The table summarizes PBE results from CP2K 2026.2 for the maximum atomic spin moment and gap between filled and empty levels of 10 point defects in crystals that contain oxygen. We used crystal structures relaxed earlier with PBEsol.

| crystal | crystal structure | defect | max. spin moment of an atom (μB) | gap between filled and empty levels (eV) |
|---|---|---|---|---|
| Li2TaNbO6 | R3 | Zr-doped, cell of 40 atoms | 0.086 | 0.000 |
| Al3GaO6 | R3 | Al vacancy (site 1 of 3), cell of 39 atoms | 0.460 | 0.000 |
| LiBO2 | P2_1/c | B vacancy, cell of 31 atoms | 0.524 | 1.118 |
| Ba2ZrHfO6 | P4/mmm | F interstitial, cell of 31 atoms | 0.626 | 0.239 |
| Y2TaNbO8 | P1 | N-doped, cell of 24 atoms | 0.677 | 0.627 |
| ZrO2 | P2_1/c | P-doped, cell of 24 atoms | 0.723 | 0.713 |
| SiO2 | P4_32_12 | H interstitial, cell of 25 atoms | 0.825 | 4.608 |
| HfTiO4 | I-4m2 | V-doped, cell of 30 atoms | 0.899 | 0.105 |
| Si3GeO8 | C2 | Si vacancy (site 1 of 2), cell of 23 atoms | 0.924 | 0.903 |
| TiNiO3 | R-3 | Ni vacancy, cell of 39 atoms | 1.411 | 0.000 |

No obvious connection between the gap between filled and empty levels and the maximum atomic spin moment emerges from these values.